### The electron affinity and band gap of single layers

We calculate the electron affinity and band gap of 10 single layers with PBE0@PBE in GPAW, and the following table reports the results. The crystal structures used here come from an earlier relaxation with PBEsol.

\begin{tabular}{lrr}
\hline
crystal & electron affinity (eV) & band gap (eV) \\
\hline
WMoSe4 & 3.0 & 2.8 \\
SnSe & 3.3 & 2.2 \\
WMoS4 & 3.3 & 3.1 \\
InCl3 & 3.4 & 6.2 \\
Si3Ge2SnP6 & 3.4 & 3.0 \\
PbBr2 & 3.6 & 4.3 \\
GeSb2Te4 & 3.7 & 1.6 \\
CdF2 & 4.1 & 6.7 \\
PtSnSe4 & 4.1 & 2.2 \\
WMoO4 & 4.6 & 2.6 \\
\hline
\end{tabular}

WMoO4 shows the largest electron affinity in the table (4.6 eV), while WMoSe4 shows the smallest (3.0 eV). Knowing the band gap of a crystal in this table tells little about its electron affinity.